# Calculated shear modulus, Poisson's ratio and elastic constant C12 of crystals that contain germanium

For 16 crystals that contain germanium, the shear modulus, Poisson's ratio and elastic constant C12 were calculated with PBEsol, using VASP. The table collects the results. Mean atomic masses are given by the formula of each crystal and are not results of the calculations.

```
crystal                shear modulus (GPa)  Poisson's ratio  C12 (GPa)  mean atomic mass (u)
NaAlGe (half-Heusler)                   34             0.21       19.4                 40.87
SiGe (P6_3mc)                           57             0.22       46.4                 50.36
SiGeS4 (I-4)                            17             0.22       −2.4                 38.16
Be2GeSnAs4 (I-4)                        47             0.23       49.8                 63.63
BaGe2 (CdI2 type)                       31             0.24       27.6                 94.20
HfNiGe (P6_3mc)                         94             0.26      125.8                103.27
Ge3Pb (P-4m2)                           28             0.27       24.7                106.27
Ge3N4 (I-43d)                          101             0.27      153.2                 39.13
MgHgGe2As4 (I-4)                        26             0.31       47.8                 83.73
LuIn2Ge (P4/mmm)                        30             0.32       54.8                119.31
ScTaGe2O8 (I-4m2)                       89             0.32       89.1                 41.60
MnCoRhGe (F-43m)                        80             0.34      185.8                 72.35
SiGePb6O2 (P4/mmm)                      22             0.34       38.8                137.59
MgNi2Ge (Heusler)                       45             0.36      129.5                 53.58
LaNbSiGeO8 (I-4m2)                      53             0.36       56.9                 38.38
HfGeN2O (I4mm)                          34             0.40      162.2                 59.03
```

MnCoRhGe has the highest elastic constant C12 in the table, 185.8 GPa, and SiGeS4 has the lowest, at −2.4 GPa. Crystals with a higher shear modulus mostly have a higher elastic constant C12 as well. NaAlGe and MgHgGe2As4 go against the tendency. With 34 GPa against 26 GPa, the shear modulus of NaAlGe is higher, while its elastic constant C12, 19.4 GPa, is lower than that of MgHgGe2As4, 47.8 GPa. Averaged over the 4 crystals that contain silicon, the elastic constant C12 is 34.9 GPa. For the remaining crystals it is 89.1 GPa.

These results say nothing about whether each crystal can be made, and some of the crystals exist only on paper.